Surface energy, mean nearest-neighbour distance and work function of films with (110) faces

Here you will find calculated values of the surface energy, mean nearest-neighbour distance and work function for 7 films with (110) faces. The calculations were done with r2SCAN+rVV10 in the unnamed code.

| crystal | crystal structure | film | surface energy (J/m²) | mean nearest-neighbour distance (Å) | work function (eV) |
|---|---|---|---|---|---|
| HfO2(110) | P4_2/mnm | 3.5 Å | 2.454 | 2.041 | 6.0 |
| BeNi(110) | CsCl type | 9.1 Å | 2.805 | 2.215 | 5.3 |
| Cu(110) | fcc | 7.5 Å | 2.139 | 2.456 | 4.6 |
| NiSn(110) | Pnma | 9.6 Å | 1.667 | 2.497 | 4.5 |
| YPtSb(110) | half-Heusler | 11.5 Å | 1.440 | 2.763 | 3.7 |
| Nb8In(110) | I4/mmm | 6.9 Å | 2.869 | 2.785 | 4.6 |
| PbSe(110) | rock salt | 6.6 Å | 0.726 | 2.999 | 4.4 |

Nb8In(110) has the highest surface energy in this set, 2.869 J/m², while PbSe(110) has the lowest, 0.726 J/m². Crystals with a larger work function mostly have a higher surface energy as well, though not in every case. HfO2(110) and Nb8In(110) go against this tendency. The work function of HfO2(110) (6.0 eV) is larger than that of Nb8In(110) (4.6 eV), yet its surface energy (2.454 J/m²) is lower than the surface energy of Nb8In(110) (2.869 J/m²).